The formation energy and lattice parameter a were calculated for 14 crystals of space group P-6c2 that contain fluorine. The method is PBE+U. The program is VASP. Note on the mean atomic mass: it is taken from the formula. It was not calculated.

```
crystal,formation energy (eV/atom),a (Å),mean atomic mass (u)
CsBe3CoF9,-3.27,6.92,28
KNiHg3F9,-1.98,6.92,62
KBe3NiF9,-3.27,6.64,21
RbMg3NiF9,-3.33,7.29,28
CsBe3NiF9,-3.27,6.87,28
KBe3CoF9,-3.27,6.70,21
RbBe3NiF9,-3.27,6.75,24
RbCoHg3F9,-1.99,7.01,66
NaBe3NiF9,-3.23,6.43,20
RbMnZn3F9,-2.72,7.36,36
CsMnZn3F9,-2.73,7.55,40
RbZn3NiF9,-2.58,7.30,37
Be3TlNiF9,-3.11,6.75,33
RbMg3MnF9,-3.46,7.34,27
```

The mean atomic mass and the lattice parameter a tend to rise together. A higher mean atomic mass mostly goes with a larger lattice parameter a. KNiHg3F9 is an exception. Its mean atomic mass is higher than that of RbMg3MnF9 (62 u against 27 u). But its lattice parameter a is smaller: 6.92 Å against 7.34 Å.

Whether all of these crystals can be made is not settled by these calculations. Some are only on paper.